**A table of maximum atomic spin moment and volume per atom for crystals of space group P2_1/c that contain oxygen**

Calculations with PBE+U in VASP 6.6.1 provide the maximum atomic spin moment and volume per atom of the 16 crystals of space group P2_1/c that contain oxygen gathered in the table below.

```
crystal      max. spin moment of an atom (μB)  volume per atom (Å³)
Co2SiO4                                  2.75                  10.8
Y2FeCoO6                                 4.22                  11.0
Ni3P2O8                                  1.81                  11.0
FeNi3Ge2O8                               3.74                  11.2
Cd2CoReO6                                2.69                  11.8
LiGd2RuO6                                6.84                  11.8
Gd2MgTiO6                                6.84                  11.9
La2MnCoO6                                3.29                  12.2
Ca2MnReO6                                4.52                  12.3
Mn3P2O8                                  4.66                  12.6
Na2Ni2O3                                 1.74                  12.9
NiCuAsO4                                 1.80                  13.6
Cr2Fe2Sb2O9                              4.20                  13.7
VAsO5                                    0.00                  13.9
Mn2FeAs2O8                               4.62                  15.0
K2Na2V2O5                                1.85                  16.6
```

Y2FeCoO6, with a maximum atomic spin moment of 4.22 μB, and Cr2Fe2Sb2O9, with 4.20 μB, are hardly to be told apart by this measure, but their volumes per atom, 11.0 Å³ and 13.7 Å³, are clearly different. As far as this set of crystals is concerned, the maximum atomic spin moment gives no clear indication of the volume per atom. The 3 crystals that contain arsenic have a mean maximum atomic spin moment of 2.14 μB, whereas the others average 3.78 μB.